Crystals that contain tellurium: calculated elastic constant C11, formation energy and Poisson's ratio

The elastic constant C11, formation energy and Poisson's ratio of 6 crystals that contain tellurium have been calculated with vdW-DF-C09, using SIESTA 5.4.2. The results are collected in the following table. Unlike the other columns, the mean atomic mass follows directly from the formula.

| crystal | structure | C11 (GPa) | mean atomic mass (u) | formation energy (eV/atom) | Poisson's ratio |
|---|---|---|---|---|---|
| Ge3Te2Se | P3m1 | 115 | 92.01 | -0.185 | 0.23 |
| Zn2TeSe | P3m1 | 94 | 84.33 | -0.402 | 0.34 |
| BaCd2TeC | P3m1 | 81 | 100.35 | -0.014 | 0.30 |
| In3AgSb2Te2 | P-4m2 | 67 | 118.88 | -0.086 | 0.33 |
| In2Te5 | I4/m | 56 | 123.95 | -0.194 | 0.28 |
| Cs2HgTe | Heusler | 26 | 148.50 | -0.906 | 0.31 |

Of all entries, Ge3Te2Se has the highest elastic constant C11, at 115 GPa, while Cs2HgTe has the lowest, at 26 GPa. Where the mean atomic mass is higher, the elastic constant C11 is mostly lower. One exception is given by Ge3Te2Se, whose mean atomic mass (92.01 u) is higher than that of Zn2TeSe (84.33 u) while its elastic constant C11 (115 GPa) is higher than that of Zn2TeSe (94 GPa).